Calculated values of minimum direct gap and mean nearest-neighbour distance follow for 18 films that contain sodium. Method: PBE. Program: VASP.

```
crystal           crystal structure                    film  minimum direct gap (eV)  mean nearest-neighbour distance (Å)
Na2InCuP2(001)                P-4m2                   7.1 Å                      0.2                                2.766
Na2MgZnSb2(100)                   –  9 Å, Mg at the surface                      0.3                                2.881
NaCuO2(100)                    C2/m                   8.6 Å                      0.8                                1.980
NaBiSe2(001)                  Fd-3m                   6.0 Å                      1.7                                2.811
NaNO2(010)                     Imm2                   8.2 Å                      1.8                                1.561
NaS(11-20)                 P6_3/mmc                   4.5 Å                      1.8                                2.440
KNaTe(001)                     Pnma                   4.7 Å                      1.8                                3.141
Na2LaLuS4(010)                 C2/m                   6.1 Å                      1.9                                2.699
Na4SnS4(001)                P-42_1c                  14.0 Å                      2.0                                2.596
NaSbO3(10-11)                   R-3                   4.5 Å                      2.3                                2.005
Na3Ag2Cl5(11-20)               R-3m                   8.1 Å                      2.7                                2.657
Na4ZrCO6(100)                    C2                   9.3 Å                      3.0                                1.825
NaAlO2(010)                  Pna2_1                   7.1 Å                      3.0                                1.863
NaBr(110)                 rock salt                  10.6 Å                      3.6                                2.934
NaCl(110)                 rock salt                   6.0 Å                      4.0                                2.788
Na2BrF(110)                  P4/mmm                  11.2 Å                      4.4                                2.536
Na2LiF3(10-10)                P-3m1                  11.0 Å                      5.1                                2.051
NaYF4(11-20)                   R-3m                   5.9 Å                      5.9                                2.201
```

At the top of the range in mean nearest-neighbour distance stands KNaTe(001), with 3.141 Å. At the bottom stands NaNO2(010), with 1.561 Å. Knowing the minimum direct gap of a crystal in this table says little about its mean nearest-neighbour distance.